The table below gives the mean nearest-neighbour distance, density and band gap for 8 crystals of space group C2 that contain chlorine, all of them calculated with PBEsol in VASP. It is well established that PBEsol tends to give band gaps below the measured values.

| crystal | mean nearest-neighbour distance (Å) | density (g/cm³) | band gap (eV) |
|---|---|---|---|
| BaLaBiCl8 | 2.8589 | 4.517 | 3.1 |
| K6HS2Cl | 2.8442 | 1.486 | 2.2 |
| Na5LiBr2Cl4 | 2.7315 | 2.612 | 4.5 |
| Na6HS2Cl | 2.4708 | 1.556 | 2.6 |
| Cd4P6ICl | 2.4153 | 4.859 | 1.1 |
| Al2Ga2P3Cl3 | 2.3551 | 3.278 | 1.1 |
| Ni3Sb2PCl | 2.3024 | 6.984 | 0.0 |
| Fe2NCl | 1.9495 | 5.320 | 0.0 |

The calculated density is lowest for K6HS2Cl, with 1.486 g/cm³, and highest for Ni3Sb2PCl, with 6.984 g/cm³. I observe a general tendency for the band gap to be smaller in crystals whose density is higher, with some exceptions. An exception is BaLaBiCl8: its density of 4.517 g/cm³ is higher than that of K6HS2Cl (1.486 g/cm³), but its band gap is larger, 3.1 eV compared with 2.2 eV. Averaged over the 3 crystals that contain phosphorus, the density is 5.040 g/cm³. For the other crystals the mean is 3.098 g/cm³.